Calculation setup: PET-OMAD-S, code UPET 0.3.1. The table gives density, minimum optical phonon frequency and maximum zone-centre phonon frequency without LO shift for 12 crystals that contain germanium. The average atomic mass column is taken from the chemical formula, not computed.

```
crystal             density (g/cm³)  min. optical phonon at Γ (cm⁻¹)  max. phonon at Γ, no LO shift (cm⁻¹)  mean atomic mass (u)
GeSn2Pb2 (Imm2)               6.917                             19.0                                 194.6                   145
Ti2Pd3MoGe3 (Amm2)            8.905                             93.1                                 269.6                    81
Ga13Ge2 (R-3m)                4.994                             33.6                                 291.3                    70
HfTaSiGe (Pmmm)              11.354                            -48.8                                 345.7                   115
Hf3WSi5Ge3 (P2)               9.522                             83.9                                 368.7                    90
ZrSi5Ge6 (C2)                 4.105                             25.4                                 382.6                    56
SiGe (P6_3mc)                 3.934                             50.5                                 477.6                    50
ZrGeN2 (P-6m2)                6.509                           -127.4                                 519.6                    48
SiGeSn4P8 (Pm)                3.943                           -143.1                                 527.8                    59
Si2GeSnC2 (Cm)                4.971                            115.3                                 769.7                    45
SiGe5N8 (I-4)                 5.429                            149.8                                 861.2                    36
Si7GeC6 (Cm)                  3.409                             38.3                                 941.5                    24
```

Mean atomic mass and maximum zone-centre phonon frequency without LO shift run against each other here: a higher mean atomic mass mostly comes with a lower maximum zone-centre phonon frequency without LO shift. HfTaSiGe and Ti2Pd3MoGe3 do not fit the tendency. The mean atomic mass of HfTaSiGe is higher (115 u against 81 u), while its maximum zone-centre phonon frequency without LO shift is higher (345.7 cm⁻¹ against 269.6 cm⁻¹).

Negative entries in the phonon table are imaginary frequencies, printed with a minus sign by convention. They mean the structure is not stable in this form.